Listed below are the degree of spin polarisation near the Fermi level, band gap and volume per atom of 11 crystals of space group R3, as calculated using PBE and the VASP code.

```
crystal     degree of spin polarisation (%)  band gap (eV)  volume per atom (Å³)
Al3Co4Si                                2.8           0.00                  11.8
TiRu2BiO6                              71.6           0.00                  12.0
NaRu2BiO6                              38.6           0.00                  12.0
Ti2FeRuO6                              97.4           0.00                  10.5
MnSnSe3                                11.4           0.00                  24.8
TiCr3O6                                98.8           0.00                  10.0
ScAl2RuO6                              99.8           0.00                  10.1
Co3RuSi3Ge                             53.5           0.00                  11.9
FeCo3Si3Ge                             61.1           0.00                  11.3
Li2NbOsO6                              43.8           0.00                  10.6
Ti2NiCuO6                              95.2           0.00                  10.3
```

Among the crystals considered, MnSnSe3 has the largest volume per atom (24.8 Å³) and TiCr3O6 the smallest (10.0 Å³). For most of the crystals, a larger volume per atom goes together with a lower degree of spin polarisation near the Fermi level.

Not all crystals follow this pattern. The volume per atom is larger for TiRu2BiO6 (12.0 Å³) than for Li2NbOsO6 (10.6 Å³), whereas the degree of spin polarisation near the Fermi level of TiRu2BiO6 (71.6 %) is higher than that of Li2NbOsO6 (43.8 %). Another departure concerns NaRu2BiO6, whose volume per atom of 12.0 Å³ exceeds the 11.8 Å³ of Al3Co4Si, while its degree of spin polarisation near the Fermi level of 38.6 % is higher than the 2.8 % obtained for Al3Co4Si.